**Calculated work function and density of states near the Fermi level of films with (001) faces that contain sulfur**

This table lists 10 films with (001) faces that contain sulfur with their work function and density of states near the Fermi level. All values were calculated with r2SCAN in the unnamed plane-wave code.

```
crystal          crystal structure                     film  work function (eV)  DOS within 0.2 eV of the Fermi level (states/eV per atom)
NbPS(001)                     Immm                   12.0 Å                 5.3                                                        0.3
CoMo2S4(001)                  C2/m                   10.8 Å                 5.3                                                        0.7
CuAsS(001)                       –  11 Å, As at the surface                 5.0                                                        0.4
Sn4S5(001)                    I4/m                    5.5 Å                 4.8                                                        0.4
NiSbS(001)                   P2_13                    5.9 Å                 4.7                                                        0.6
Cu4BiAs3S4(001)                  –  11 Å, Bi at the surface                 4.3                                                        0.4
LuZrS2(001)                      –  11 Å, Zr at the surface                 3.2                                                        0.5
LuScS2(001)                      –  11 Å, Sc at the surface                 2.8                                                        0.6
LuS(001)                         –  11 Å, Lu at the surface                 2.6                                                        0.4
LuYS2(001)                       –   11 Å, Y at the surface                 2.5                                                        0.4
```

A mean work function of 2.8 eV is found for the 4 crystals that contain lutetium, and one of 4.9 eV for all others. Knowing the density of states near the Fermi level of a crystal here says little about its work function.